## Point defects in crystals that contain titanium: calculated maximum shift of a host atom and outward shift of the neighbours

In this example we consider 7 point defects in crystals that contain titanium. For each of them the maximum shift of a host atom and outward shift of the neighbours were calculated at the MEAM level using LAMMPS, and the results are collected in the following table.

```
crystal	crystal structure	defect	max. shift of a host atom (Å)	mean outward shift of neighbours (Å)
TiPt8	I4/mmm	Pt vacancy (next to 10 Pt and 2 Ti), cell of 26 atoms	0.0	-0.03
TiPt3	Cmmm	Pt vacancy (site 2 of 2), −0.5% biaxial strain in the (110) plane, cell of 31 atoms	0.0	-0.03
TiPt	Pmma	Pt-on-Ti antisite, cell of 32 atoms	0.0	-0.01
TiAl3	C2/m	Ti-on-Al antisite (next to 7 Al and 5 Ti), cell of 24 atoms	0.0	0.01
TiCo2	cubic Laves	Ti-on-Co antisite, cell of 24 atoms	0.1	0.02
TiN	I4/mmm	N vacancy, −4.5% biaxial strain in the (001) plane, cell of 31 atoms	0.2	0.07
Ti3AlN4	P-43m	Ti-on-Al antisite, cell of 32 atoms	0.3	0.28
```

There is a general tendency for the maximum shift of a host atom to be larger where the outward shift of the neighbours is larger.